Listed here are 15 crystals of space group P2/m that contain oxygen with their density and mean nearest-neighbour distance. The values come from calculations with SevenNet-l3i5, run in SevenNet. Only the formula is needed for the mean atomic mass, which is therefore not a result of the calculations. As with all calculations of this kind, the results do not show whether each crystal can be made, and some exist only on paper.

\begin{tabular}{lrrr}
\hline
crystal & density (g/cm³) & mean nearest-neighbour distance (Å) & mean atomic mass (u) \\
\hline
LuYO3 & 7.77 & 2.235 & 62 \\
HfSiGe2O8 & 6.67 & 1.884 & 40 \\
Cd4SiSnO8 & 6.97 & 2.062 & 52 \\
MgZn2CdO4 & 6.26 & 2.181 & 41 \\
LaYO3 & 5.97 & 2.329 & 55 \\
TiTa2RuO8 & 7.68 & 1.986 & 53 \\
VZn4AlO8 & 5.23 & 1.911 & 33 \\
Gd4SeSO4 & 7.48 & 2.439 & 80 \\
Hf2TiNbO8 & 7.14 & 2.038 & 52 \\
TaNb2VO8 & 6.17 & 1.971 & 45 \\
NaZnO4 & 3.73 & 1.688 & 25 \\
Mg5ZnO6 & 4.02 & 2.125 & 24 \\
TiSi3O8 & 4.14 & 1.809 & 22 \\
ZrSi3O8 & 4.54 & 1.831 & 25 \\
HfSi3O8 & 5.93 & 1.829 & 33 \\
\hline
\end{tabular}

Of the crystals listed, LuYO3 has the highest density, 7.77 g/cm³, and NaZnO4 the lowest, 3.73 g/cm³. The density and the mean atomic mass mostly rise together in this table. Compared with LaYO3, HfSiGe2O8 has a higher density, 6.67 g/cm³ against 5.97 g/cm³. Even so, its mean atomic mass of 40 u is lower than that of LaYO3, 55 u. That LaYO3 is less dense than HfSiGe2O8 while having heavier atoms follows from the volumes. Each atom of LaYO3 takes up 15.34 Å³, each atom of HfSiGe2O8 9.96 Å³, and density is the mean atomic mass divided by this volume. Another exception is formed by TiSi3O8 and NaZnO4, since TiSi3O8 combines the higher density (4.14 g/cm³, versus 3.73 g/cm³ for NaZnO4) with a mean atomic mass that is lower (22 u, versus 25 u). With more room per atom (11.32 Å³ compared with 8.69 Å³ for TiSi3O8), NaZnO4 is less dense even though its atoms are heavier. Density is the mean atomic mass divided by the volume per atom, and here the volume wins. Averaged over the 4 crystals that contain zinc, the density is 4.81 g/cm³, against 6.41 g/cm³ for the rest. Replacing one element by the next in its group raises the density at each step: TiSi3O8 4.14 g/cm³, ZrSi3O8 4.54 g/cm³, HfSi3O8 5.93 g/cm³.